## Calculated density, density of states near the Fermi level and mean nearest-neighbour distance for crystals of four elements

The following table contains calculated values: the density, density of states near the Fermi level and mean nearest-neighbour distance of 9 crystals of four elements, obtained with r2SCAN+D3(BJ)+SOC in the unnamed code. Unlike the other columns, the mean atomic mass is not calculated but taken from the formula.

<table>
<tr><th>crystal</th><th>structure</th><th>mean atomic mass (u)</th><th>density (g/cm³)</th><th>DOS within 0.2 eV of the Fermi level (states/eV per atom)</th><th>mean nearest-neighbour distance (Å)</th></tr>
<tr><td>Ti3Nb3SiGe2</td><td>P-62m</td><td>66.2</td><td>6.9</td><td>0.7</td><td>2.5841</td></tr>
<tr><td>Ti2VMoN2</td><td>Imm2</td><td>45.1</td><td>6.4</td><td>0.6</td><td>1.9993</td></tr>
<tr><td>Ti2NbMoN2</td><td>Imm2</td><td>52.1</td><td>7.0</td><td>0.6</td><td>2.0517</td></tr>
<tr><td>Zr3Ti3SiGe2</td><td>P-62m</td><td>65.6</td><td>6.2</td><td>0.6</td><td>2.6682</td></tr>
<tr><td>HfTi2VN4</td><td>Pmm2</td><td>47.6</td><td>8.2</td><td>0.5</td><td>2.1122</td></tr>
<tr><td>Nb2MoCN2</td><td>I4/mmm</td><td>53.6</td><td>8.4</td><td>0.5</td><td>2.1348</td></tr>
<tr><td>Nb2VCN2</td><td>I4/mmm</td><td>46.1</td><td>7.5</td><td>0.5</td><td>2.0897</td></tr>
<tr><td>Ti2RuMoN2</td><td>Imm2</td><td>53.5</td><td>7.8</td><td>0.3</td><td>2.0680</td></tr>
<tr><td>TiNb2CN2</td><td>I4/mmm</td><td>45.6</td><td>7.2</td><td>0.3</td><td>2.1200</td></tr>
</table>

- Of the crystals listed, Zr3Ti3SiGe2 has the largest mean nearest-neighbour distance, 2.6682 Å, and Ti2VMoN2 the smallest, 1.9993 Å.
- As the mean atomic mass increases, the mean nearest-neighbour distance mostly increases too.
- Ti2NbMoN2 and TiNb2CN2 form an exception: with mean atomic mass values of 52.1 u and 45.6 u, the mean nearest-neighbour distance of Ti2NbMoN2 (2.0517 Å) is smaller than that of TiNb2CN2 (2.1200 Å).
- Another case that does not follow the tendency concerns Ti2RuMoN2 and HfTi2VN4. Ti2RuMoN2 has the higher mean atomic mass of the two (53.5 u compared with 47.6 u), whereas its mean nearest-neighbour distance is smaller, at 2.0680 Å compared with 2.1122 Å for HfTi2VN4.